The table below collects the calculated band gaps of 10 crystals that contain magnesium, obtained with PBEsol+D3(BJ) in GPAW 26.7.0. The crystal structures had been relaxed with PBE before these calculations. The mean atomic mass is given by the chemical formula alone and was not calculated.

```
crystal            band gap (eV)  mean atomic mass (u)
MgZnCd2Te4 (Cm)              0.9                 103.1
MgCuBiBr (P4/mmm)            0.0                  94.2
Mg5Te3Se2 (C2/m)             0.8                  66.2
MgCuPBr (P4/mmm)             0.0                  49.7
MgZn7O8 (Pm)                 0.9                  38.1
Mg2Ga2O5 (P2_1/m)            2.4                  29.8
MgZnSiGeO6 (R3)              3.4                  28.6
MgSiP2 (Pna2_1)              1.8                  28.6
MgZnF4 (P-42_1m)             4.5                  27.6
MgO (P4_2/mnm)               3.3                  20.2
```

In general, a larger band gap goes with a lower mean atomic mass, though not in every case. One exception is MgZnCd2Te4: its band gap is larger than that of MgCuPBr (0.9 eV against 0.0 eV), yet its mean atomic mass, 103.1 u, is higher than that of MgCuPBr, 49.7 u.